The table below lists the volume per atom, density, elastic constant C11 and elastic constant C44 of 12 crystals of two elements, calculated with PET-OMat-S in UPET.

| crystal | structure | volume per atom (Å³) | density (g/cm³) | C11 (GPa) | C44 (GPa) |
|---|---|---|---|---|---|
| CdS | zinc blende | 26.15 | 4.6 | 67.6 | 27 |
| YSi2 | P6/mmm | 19.14 | 4.2 | 93.1 | 41 |
| YAg | CsCl type | 24.20 | 6.8 | 96.3 | 31 |
| ZrO2 | I4/m | 14.87 | 4.6 | 121.0 | 30 |
| Au7Mo | Fm-3m | 17.94 | 17.1 | 143.9 | 20 |
| Si5Sn | I-4m2 | 22.62 | 3.2 | 145.6 | 57 |
| In2Pd3 | R-3m | 17.89 | 10.2 | 179.6 | 10 |
| AlPd | CsCl type | 14.56 | 7.6 | 183.6 | 78 |
| HfZn2 | cubic Laves | 16.52 | 10.4 | 190.2 | 69 |
| MnCo | CsCl type | 11.58 | 8.2 | 264.1 | 116 |
| Mn3Co | P4/mmm | 11.90 | 7.8 | 268.8 | 100 |
| CoRu | P4/nmm | 12.39 | 10.7 | 392.4 | 183 |

The elastic constant C11 and the elastic constant C44 tend to rise together: where the elastic constant C11 is higher, the elastic constant C44 is usually higher too. An exception: In2Pd3 has a higher elastic constant C11 than YSi2 (179.6 GPa and 93.1 GPa), but the elastic constant C44 of In2Pd3, 10 GPa, is lower than that of YSi2, 41 GPa.